Band gaps of crystals of space group Cm that contain antimony

Here we look at 15 crystals of space group Cm that contain antimony. Their band gaps were calculated with mBJ, using VASP, and are given in the table. For the crystal structures we relied on a previous relaxation done with PBE. Only the mean atomic mass is not a calculated result here. It follows from the formula alone.

| crystal | band gap (eV) | mean atomic mass (u) |
|---|---|---|
| In3Sb2As | 0.000 | 110.48 |
| Ge2BiSbSe5 | 0.510 | 96.76 |
| AlGaInSb3 | 0.427 | 96.13 |
| AlGa2InSb4 | 0.370 | 96.04 |
| In2SbP | 0.333 | 95.59 |
| GaIn5Sb2As3P | 0.154 | 95.26 |
| In4SbAsP2 | 0.299 | 89.74 |
| Ge2Sb2Se5 | 0.165 | 87.07 |
| Al2GaSb3 | 1.115 | 81.49 |
| AlGa2InSbAs3 | 0.897 | 78.47 |
| AlGa6Sb2As5 | 0.764 | 75.96 |
| Al3InSb2P2 | 1.446 | 62.65 |
| Al5Sb2As2P | 1.540 | 55.92 |
| K6BiSbS8 | 2.015 | 51.36 |
| VGaSb4O10 | 2.367 | 47.98 |

When we compare the mean atomic mass with the band gap, we see that a higher mean atomic mass usually comes with a smaller band gap. This does not hold for Ge2BiSbSe5 and Ge2Sb2Se5, though: the mean atomic mass of Ge2BiSbSe5 is higher (96.76 u compared with 87.07 u), yet its band gap is larger than that of Ge2Sb2Se5 (0.510 eV compared with 0.165 eV). Keep in mind that these calculations cannot show whether every one of these crystals can be made. Some are only known on paper.